**Volume per atom, formation energy and density in crystals of space group Cmmm**

Here we collect the volume per atom, formation energy and density of 12 crystals of space group Cmmm. The values come from calculations with PBEsol, run in VASP. The mean atomic mass is not a calculated result. It follows from the formula.

| crystal | volume per atom (Å³) | mean atomic mass (u) | formation energy (eV/atom) | density (g/cm³) |
|---|---|---|---|---|
| VSeO | 13.9 | 48.6 | -1.447 | 5.79 |
| LaNiCu4 | 14.8 | 75.3 | -0.180 | 8.46 |
| CoMo7 | 14.8 | 91.3 | 0.095 | 10.24 |
| Pd2Ir | 14.3 | 135.0 | 0.134 | 15.64 |
| LuNbO4 | 12.7 | 55.3 | -3.121 | 7.24 |
| W2TeS6O3 | 22.4 | 61.3 | -0.457 | 4.54 |
| La4MgZnO8 | 13.4 | 55.2 | -3.060 | 6.83 |
| RhWS2O2 | 14.0 | 63.8 | -0.890 | 7.54 |
| Ta3BeGa | 15.0 | 124.3 | -0.259 | 13.75 |
| V3PbO8 | 10.8 | 40.7 | -2.048 | 6.23 |
| La2TaAlO7 | 14.0 | 54.3 | -2.849 | 6.45 |
| Ta5W | 17.3 | 181.4 | -0.026 | 17.42 |

Pd2Ir has the highest formation energy in the table, 0.134 eV/atom. LuNbO4 has the lowest, -3.121 eV/atom. Crystals with a higher formation energy mostly have a higher mean atomic mass as well.

VSeO and LuNbO4 go against this trend. VSeO has the higher formation energy of the two, -1.447 eV/atom against -3.121 eV/atom. Yet its mean atomic mass is lower: 48.6 u against 55.3 u. V3PbO8 and La4MgZnO8 are another exception. V3PbO8 has the higher formation energy, with -2.048 eV/atom against -3.060 eV/atom. Yet its mean atomic mass is lower than that of La4MgZnO8, with 40.7 u against 55.2 u. A mean formation energy of -1.982 eV/atom holds for the 7 crystals that contain oxygen. The other crystals have a mean formation energy of -0.047 eV/atom.